Mean nearest-neighbour distance and surface energy of films that contain molybdenum

Below are the mean nearest-neighbour distance and surface energy of 8 films that contain molybdenum, all computed with PET-OMat-S using UPET.

```
crystal	crystal structure	film	mean nearest-neighbour distance (Å)	surface energy (J/m²)
TaWMo(11-20)	P3m1	6.8 Å	2.6784	2.86
VMoAs2(10-10)	P-3m1	5.7 Å	2.5404	0.91
W2MoSi4Ge2(001)	C2	6.7 Å	2.5520	1.39
BaMoS4(001)	I4_1/a	8.1 Å	2.3577	0.11
Ru2Mo(110)	C2/m	10.5 Å	2.5797	2.84
MoP(11-20)	WC type	8.0 Å	2.4152	2.30
MoSi2(0001)	P6_222	11.0 Å	2.5166	1.67
AgMo(010)	P2_1/m	6.1 Å	2.5757	1.83
```

TaWMo(11-20) tops the table in surface energy with 2.86 J/m², while BaMoS4(001) is at the bottom with 0.11 J/m². Crystals with a higher surface energy mostly have a larger mean nearest-neighbour distance as well. Not all crystals follow this. MoP(11-20) has a higher surface energy than W2MoSi4Ge2(001) (2.30 J/m² against 1.39 J/m²) but a smaller mean nearest-neighbour distance (2.4152 Å against 2.5520 Å).